I ran PBEsol calculations in VASP 6.6.1 on 8 crystals of space group P-6m2, and the table below collects their volume per atom, minimum optical phonon frequency and c-axis lattice thermal conductivity at 300 K.

```
crystal    volume per atom (Å³)  min. optical phonon at Γ (cm⁻¹)  c-axis lattice thermal conductivity at 300 K (W/(m K))
KZnSb                      30.9                               72                                                    0.84
CsZnSb                     35.2                               54                                                    1.16
KZnAs                      26.0                               93                                                    1.28
KZnP                       23.8                              103                                                    2.28
BaLiP                      24.7                              107                                                    4.27
LaScO3                     18.3                              110                                                   11.97
LaLuO3                     19.6                               83                                                   14.96
AlGaIn2O6                  11.3                               87                                                   18.09
```

The c-axis lattice thermal conductivity at 300 K is highest for AlGaIn2O6 and lowest for KZnSb, at 18.09 W/(m K) and 0.84 W/(m K) respectively. I see a tendency for a higher c-axis lattice thermal conductivity at 300 K to go with a smaller volume per atom. It is not without exceptions. Compare CsZnSb with KZnSb: CsZnSb has the higher c-axis lattice thermal conductivity at 300 K (1.16 W/(m K) versus 0.84 W/(m K)), but a volume per atom (35.2 Å³) that is larger than that of KZnSb (30.9 Å³).